The volume per atom and band gap listed here for 8 crystals of space group Fm-3m are calculated values (r2SCAN, GPAW).

```
crystal    volume per atom (Å³)  band gap (eV)
Li3In                    18.458          0.000
Cs2TeBrF6                24.975          0.000
Rb2NbVO6                 12.295          0.860
KNa2ScF6                 17.356          6.025
Ba2ZnWO6                 13.482          3.453
LiPt7                    14.908          0.000
K3SbBr6                  40.061          3.172
Li6CdCl8                 18.643          4.902
```

The volume per atom ranges from 12.295 Å³ for Rb2NbVO6 to 40.061 Å³ for K3SbBr6. A plot of volume per atom against band gap for these crystals would show scatter rather than a trend.

Such calculations cannot tell whether all of these crystals can be prepared. Some of them are known only on paper.